**Density and volume per atom for a set of crystals that contain barium**

This table gives density and volume per atom for 11 crystals that contain barium. None of these values are measured. They come from PET-MAD-S 1.6 calculations carried out in UPET 0.3.1. No calculation was needed for the mean atomic mass, since it follows from the formula. These results do not establish that every crystal listed can be made. Some exist only as computed structures.

```
crystal	structure	mean atomic mass (u)	density (g/cm³)	volume per atom (Å³)
Ba2Bi	I4/mmm	161.21	6.0	44.6
BaSr3Pb4	Cm	153.62	6.7	38.2
BaTiTe3	P6_3/mmc	113.60	5.9	32.0
BaSrPb2O6	Imm2	73.53	7.9	15.4
BaSrZr2S6	P-6m2	59.98	4.0	25.1
BaSrZrHfO6	R-3m	59.07	6.8	14.4
BaCuO2	P4/mmm	58.22	6.4	15.0
Ba2CdGe2O7	P-42_1m	53.69	5.2	17.3
BaSrZr2O6	Fm-3m	50.34	5.7	14.5
Ba2SrTi3O9	Cmmm	43.32	5.8	12.5
BaCaTi2O6	I-42m	36.91	5.1	12.0
```

The volume per atom is largest for Ba2Bi (44.6 Å³) and smallest for BaCaTi2O6 (12.0 Å³). Crystals with a higher mean atomic mass mostly have a larger volume per atom as well, though this is a tendency and not a strict rule.

The trend does not hold for BaSrZrHfO6 and Ba2CdGe2O7. The mean atomic mass is 59.07 u for BaSrZrHfO6 and 53.69 u for Ba2CdGe2O7, while the volume per atom is 14.4 Å³ and 17.3 Å³ respectively, so the volume per atom of BaSrZrHfO6 is smaller. Of the crystals in the table, 7 contain oxygen. Their mean volume per atom is 14.4 Å³, while the others average 35.0 Å³.